## Calculated electron affinity and minimum direct gap for films that contain tellurium

For 9 films that contain tellurium, the electron affinity and minimum direct gap were calculated with WC, using GPAW, and are collected in the following table. Before these calculations, the structures were relaxed with r2SCAN.

```
crystal          crystal structure    film  electron affinity (eV)  minimum direct gap (eV)
Ge2BiSbTe5(010)                 Cm  12.1 Å                   3.882                     0.69
Zn4TeSe2S(100)               I-42m   8.5 Å                   3.961                     0.70
Pb4Te3S(100)                  C2/m  21.8 Å                   4.386                     0.77
HgZnTe2(11-20)                 R3m  11.1 Å                   4.125                     0.90
AgInTe2(110)                 I-42d   9.1 Å                   4.143                     1.06
MgHg2Te3(100)                I-4m2   4.6 Å                   3.633                     1.63
ZnCdTeSe(11-20)                R3m   4.3 Å                   3.522                     2.08
Ca2TeSe(11-20)                 R3m   7.1 Å                   2.636                     2.23
MgZn2Te3(100)                 Imm2   4.4 Å                   2.816                     2.77
```

Where the electron affinity is larger, the minimum direct gap is mostly smaller. This does not hold for AgInTe2(110) and Ge2BiSbTe5(010). The electron affinity of AgInTe2(110) is larger (4.143 eV against 3.882 eV), but its minimum direct gap is larger, at 1.06 eV against 0.69 eV.